**Calculated effective electron mass, density, minimum direct gap and volume per atom of crystals that contain oxygen**

The table below lists 11 crystals that contain oxygen with their effective electron mass, density, minimum direct gap and volume per atom, all calculated with PBEsol+U in SIESTA 5.4.2.

| crystal | electron mass (mₑ) | density (g/cm³) | minimum direct gap (eV) | volume per atom (Å³) |
|---|---|---|---|---|
| Ti2SnPb3O9 (Cmmm) | 0.341 | 8.453 | 2.54 | 12.8 |
| GaIn2Cu3O6 (P-3m1) | 0.389 | 6.255 | 1.19 | 13.0 |
| MgHfO3 (P4mm) | 0.378 | 6.182 | 2.34 | 13.5 |
| AlGaCu2O4 (P-3m1) | 0.480 | 5.655 | 2.61 | 10.6 |
| NaInO2 (R-3m) | 0.264 | 5.590 | 2.02 | 12.6 |
| NaReO4 (I4_1/a) | 2.916 | 5.558 | 3.50 | 13.6 |
| Zr2HfTiO8 (P2) | 0.805 | 5.491 | 3.19 | 13.5 |
| NaCoO2 (R-3m) | 1.080 | 5.055 | 2.40 | 9.4 |
| ScAlCu2O4 (P-3m1) | 0.553 | 4.808 | 2.69 | 11.4 |
| Li6CdO4 (P4_2/nmc) | 0.507 | 3.287 | 2.75 | 10.0 |
| Li6ZnO4 (P4_2/nmc) | 0.545 | 2.845 | 3.61 | 9.1 |

The minimum direct gap and the density tend to move in opposite directions in this table. Compare Ti2SnPb3O9 with NaInO2: at 2.54 eV against 2.02 eV, the minimum direct gap of Ti2SnPb3O9 is larger, while its density of 8.453 g/cm³ is higher than the 5.590 g/cm³ of NaInO2. The comparison of NaReO4 with ScAlCu2O4 likewise goes against the trend. The minimum direct gap of NaReO4 is larger (3.50 eV vs. 2.69 eV), yet the density of NaReO4 is higher (5.558 g/cm³ vs. 4.808 g/cm³). Ti2SnPb3O9 has the highest density in the table at 8.453 g/cm³, and Li6ZnO4 the lowest density at 2.845 g/cm³.

These results do not establish that all the crystals can be made, and some of them have only been described on paper.